## Calculated values of lattice parameter b, lattice parameter a and band gap for crystals of space group I2_12_12_1 that contain nitrogen

For 9 crystals of space group I2_12_12_1 that contain nitrogen, I calculated the lattice parameter b, lattice parameter a and band gap with PBEsol as implemented in Quantum ESPRESSO. The results are collected in the following table.

```
crystal   b (Å)  a (Å)  band gap (eV)
AlBPN     4.709   4.06          0.587
AlCuBrN   4.892   4.83          0.189
GaInAsN   5.407   5.21          0.000
LaGeNO2   5.513   5.47          0.159
LaTiNO2   5.605   5.58          1.290
LaHfNO2   5.836   5.83          2.443
LaZrNO2   5.854   5.85          2.204
LaTiS2N   6.163   6.09          0.000
LaTiSe2N  6.377   6.20          0.000
```

I obtain the largest lattice parameter a for LaTiSe2N, with 6.20 Å, and the smallest for AlBPN, with 4.06 Å. Sorting the crystals by lattice parameter b gives exactly the same order as sorting them by lattice parameter a, without exception. Of the crystals in the table, 6 contain lanthanum. Their mean lattice parameter a is 5.84 Å, while that of the others is 4.70 Å.